Outward shift of the neighbours, defect formation energy and maximum shift of a host atom in zinc vacancies in crystals that contain oxygen, calculated values

The outward shift of the neighbours, defect formation energy and maximum shift of a host atom of 8 zinc vacancies in crystals that contain oxygen are given below. Each value is a calculated result. The calculations used PBEsol in VASP.

| crystal | crystal structure | defect | mean outward shift of neighbours (Å) | defect formation energy (eV) | max. shift of a host atom (Å) |
|---|---|---|---|---|---|
| Zn2Sn3O8 | P6_3mc | Zn vacancy (4-fold site), cell of 25 atoms | 0.101 | 5.64 | 0.138 |
| MgZnSiO4 | Imma | Zn vacancy, cell of 27 atoms | 0.079 | 5.03 | 0.150 |
| MgZnSn2O6 | R3 | Zn vacancy, cell of 39 atoms | 0.148 | 6.41 | 0.161 |
| ZnCdO2 | P3m1 | Zn vacancy (site 1 of 2), cell of 31 atoms | 0.196 | 5.66 | 0.224 |
| MgZn3O4 | Pm | Zn vacancy (site 2 of 3), cell of 31 atoms | 0.203 | 5.84 | 0.225 |
| MgZnO2 | P-4m2 | Zn vacancy, cell of 31 atoms | 0.240 | 6.11 | 0.245 |
| ZnBe3SeO3 | Pm | Zn vacancy, cell of 31 atoms | 0.136 | 0.99 | 0.303 |
| MgZn4CdO6 | P3m1 | Zn vacancy (site 3 of 4), cell of 35 atoms | 0.309 | 5.24 | 0.329 |

The Zn vacancy in MgZn4CdO6 has the largest maximum shift of a host atom in the table, at 0.329 Å. The Zn vacancy in Zn2Sn3O8 has the smallest, at 0.138 Å. The outward shift of the neighbours mostly grows with the maximum shift of a host atom. A few crystals may break this pattern. Compare the Zn vacancy in ZnBe3SeO3 with the Zn vacancy in ZnCdO2. The maximum shift of a host atom is larger for the Zn vacancy in ZnBe3SeO3, at 0.303 Å against 0.224 Å. The outward shift of the neighbours of the Zn vacancy in ZnBe3SeO3, 0.136 Å, is nevertheless smaller than that of the Zn vacancy in ZnCdO2, 0.196 Å.

All defects here carry no charge. The energies refer to exchange of atoms with the pure elements.